**Calculated maximum gap near the Fermi level, maximum shift of a host atom and defect formation energy of lithium interstitials**

The table lists the maximum gap near the Fermi level, maximum shift of a host atom and defect formation energy of 11 lithium interstitials, calculated with PBE in CP2K.

| crystal | crystal structure | defect | max. gap near the Fermi level (eV) | max. shift of a host atom (Å) | defect formation energy (eV) |
|---|---|---|---|---|---|
| Si5Sn3 | P-43m | Li interstitial, cell of 33 atoms | 0.3 | 0.04 | 0.3 |
| ZnSe | zinc blende | Li interstitial, cell of 33 atoms | 1.1 | 0.07 | 0.4 |
| Si3Ge7 | R3m | Li interstitial, cell of 31 atoms | 0.3 | 0.10 | 0.3 |
| ZrSO | P4/nmm | Li interstitial, cell of 25 atoms | 1.1 | 0.10 | 1.7 |
| YHSe | P-6m2 | Li interstitial, cell of 25 atoms | 1.6 | 0.12 | 1.0 |
| SiO2 | C2/c | Li interstitial, cell of 25 atoms | 5.0 | 0.17 | 2.5 |
| HfGeO4 | Cmmm | Li interstitial, cell of 25 atoms | 1.6 | 0.19 | -0.6 |
| ZrHfO4 | Pc | Li interstitial, cell of 25 atoms | 3.7 | 0.20 | 1.2 |
| Ge3N4 | I-43d | Li interstitial, cell of 29 atoms | 1.4 | 0.22 | 2.1 |
| Ge2N2O | Cmc2_1 | Li interstitial, cell of 31 atoms | 2.2 | 0.27 | -0.8 |
| Si2Ge3SnN8 | Imm2 | Li interstitial, cell of 29 atoms | 1.6 | 0.28 | 2.5 |

The maximum gap near the Fermi level mostly follows the maximum shift of a host atom, being larger in crystals whose maximum shift of a host atom is larger. The tendency fails for the Li interstitial in Si2Ge3SnN8 compared with the Li interstitial in SiO2: maximum shift of a host atom 0.28 Å against 0.17 Å, yet maximum gap near the Fermi level 1.6 eV against 5.0 eV, so its maximum gap near the Fermi level is smaller despite its larger maximum shift of a host atom. The maximum gap near the Fermi level averages 2.7 eV among the 5 crystals that contain oxygen and 1.1 eV among the others.